## Crystals that contain rhenium, volume per atom and formation energy

Here are 11 crystals that contain rhenium. Their volume per atom and formation energy were calculated with LDA in SIESTA.

```
crystal            volume per atom (Å³)  formation energy (eV/atom)
ReTe2 (Pa-3)                       22.6                       0.308
ReMoTe4 (P-6m2)                    24.3                       0.041
Re2TeSe3 (P3m1)                    19.9                       0.021
ReW2MoTe8 (Pm)                     24.7                      -0.039
ReWMo2Te8 (Pmm2)                   24.1                      -0.077
Re4TeSe5S2 (P3m1)                  18.8                      -0.107
Rh5Re3 (Pmm2)                      13.7                      -0.114
ReSeS (P3m1)                       17.4                      -0.363
ReMo3Te2SeS5 (Pm)                  18.9                      -0.701
ReO3 (ReO3 type)                   12.9                      -2.122
ReWO6 (P4/mmm)                     13.3                      -2.301
```

The volume per atom ranges from 12.9 Å³ for ReO3 to 24.7 Å³ for ReW2MoTe8. Where the formation energy is higher, the volume per atom is mostly larger as well. One exception is ReTe2. Its formation energy is higher than that of ReW2MoTe8 (0.308 eV/atom vs -0.039 eV/atom), but its volume per atom is smaller (22.6 Å³ vs 24.7 Å³). The 7 crystals that contain tellurium have a mean volume per atom of 21.9 Å³, the others 14.3 Å³.

Not all of these crystals are known to be makeable, and some exist only as calculations. These results don't settle that.